### Table of mean nearest-neighbour distance and formation energy for crystals of three elements

Calculations with r2SCAN in VASP gave the mean nearest-neighbour distance and formation energy of 8 crystals of three elements. The table shows the results. The mean atomic mass is set by the formula of each crystal. The calculations do not affect it.

```
crystal          mean atomic mass (u)  mean nearest-neighbour distance (Å)  formation energy (eV/atom)
LuSc7Te (P-6)                      69                                 3.06                      −0.319
NiAuSn (I4/mmm)                   125                                 2.68                      −0.084
Zr3TiSe8 (Pmm2)                    79                                 2.57                      −1.382
TiPt7Si8 (Pm)                     102                                 2.43                      −0.673
In6AsN5 (Cm)                       69                                 2.20                      −0.042
CsAsF6 (R-3)                       40                                 1.92                      −2.666
SiGe3O8 (Pmm2)                     31                                 1.83                      −2.106
SiGeO4 (Pnc2)                      27                                 1.78                      −2.323
```

In this table, the mean nearest-neighbour distance of LuSc7Te is the largest, at 3.06 Å. That of SiGeO4 is the smallest, at 1.78 Å. In most cases, a higher mean atomic mass comes with a larger mean nearest-neighbour distance. An exception is TiPt7Si8. Its mean atomic mass of 102 u is higher than the 69 u of LuSc7Te. Its mean nearest-neighbour distance of 2.43 Å is smaller than the 3.06 Å of LuSc7Te.